### Computed band gap and density of crystals of two elements

Recorded below are the band gap and density of 8 crystals of two elements. Every value was calculated with RPBE+D3(BJ) using VASP. The band gaps from RPBE+D3(BJ) are usually lower than measured values.

\begin{tabular}{lrrr}
\hline
crystal & structure & band gap (eV) & density (g/cm³) \\
\hline
BN & R3m & 4.2 & 2.5 \\
ZnS & zinc blende & 2.6 & 4.5 \\
CuI & zinc blende & 1.8 & 6.7 \\
AlAs & zinc blende & 1.6 & 4.1 \\
CdTe & zinc blende & 1.2 & 6.4 \\
HfC & rock salt & 0.0 & 14.1 \\
HgTe & zinc blende & 0.0 & 8.7 \\
Ga4S & Pm-3m & 0.0 & 4.5 \\
\hline
\end{tabular}

On the whole, the band gap is smaller where the density is higher. A departure from this is found for CuI and Ga4S. Although the density of CuI is higher (6.7 g/cm³ versus 4.5 g/cm³), its band gap is larger (1.8 eV versus 0.0 eV).